What follows is a table of 16 crystals of space group Pm that contain sulfur. For each, the formation energy and density come from calculations with PBE+D3(BJ), carried out in the unnamed code.

| crystal | formation energy (eV/atom) | density (g/cm³) |
|---|---|---|
| Ge4TeSeS6 | -0.259 | 4.572 |
| In4Te3S | -0.330 | 5.481 |
| Pt4Se7S | -0.388 | 9.678 |
| Sn4TeSeS6 | -0.441 | 4.990 |
| Sn4Se3S5 | -0.473 | 5.084 |
| VW3Te4S4 | -0.480 | 8.117 |
| Sn2SeS3 | -0.494 | 4.877 |
| HfPt3Se7S | -0.574 | 8.810 |
| GaIn3S4 | -0.617 | 4.515 |
| NbSnSe2S2 | -0.656 | 5.213 |
| NbMo3Se2S6 | -0.962 | 5.572 |
| Ti2W2SeS7 | -1.022 | 5.843 |
| ZrHf2WSe3S5 | -1.150 | 6.690 |
| Hf2TeSe2S | -1.278 | 7.399 |
| Hf4TeSeS6 | -1.524 | 6.548 |
| Zr4Se3S5 | -1.551 | 4.610 |

Of all the crystals in the table, Ge4TeSeS6 has the highest formation energy, at -0.259 eV/atom, and Zr4Se3S5 has the lowest, at -1.551 eV/atom. There is no evident pattern connecting the formation energy with the density among these crystals.